For 14 crystals that contain selenium, the effective hole mass and minimum direct gap were calculated with PBEsol+D3(BJ) using GPAW. The values are given below. Structural relaxation was done separately with r2SCAN, and the relaxed structures were used as input. The mean atomic mass in the table is not a result of the calculations but follows directly from the formula.

```
crystal     structure  hole mass (mₑ)  mean atomic mass (u)  minimum direct gap (eV)
Mg4BeSe5          I-4            0.44                    50                      2.5
Be2TeSe         I-42d            0.40                    56                      3.6
Be3HgSe2S2       Pmm2            0.63                    56                      1.4
Zn4BeSe5          I-4            0.26                    67                      1.7
MgCd5SeS5        P31m            0.38                    69                      1.2
ZnCdSeS          P3m1            0.29                    72                      0.7
ZnCd5SeS5        P31m            0.31                    72                      1.0
BeCd5Se3S3       P3m1            0.30                    75                      0.6
MgCd5Se3S3       P3m1            0.28                    77                      0.8
ZnCdSe2          P3m1            0.20                    84                      0.6
BeCd4Se5          I-4            0.21                    85                      0.9
ZnCd3Se4           Pm            0.18                    90                      0.5
Ag6SbPSe6          R3            0.56                    91                      1.2
Cd5PbSe3S3       P3m1            0.39                    92                      0.8
```

In terms of effective hole mass, Be3HgSe2S2 comes out on top with 0.63 mₑ, and ZnCd3Se4 at the bottom with 0.18 mₑ. Where a crystal has a larger effective hole mass than another, its minimum direct gap is in most cases larger as well. An exception is found for Cd5PbSe3S3 and Zn4BeSe5: Cd5PbSe3S3 has the larger effective hole mass of the two (0.39 mₑ against 0.26 mₑ), yet its minimum direct gap is smaller (0.8 eV against 1.7 eV). The mean effective hole mass is 0.28 mₑ for the 9 crystals that contain cadmium and 0.46 mₑ for all others in the table.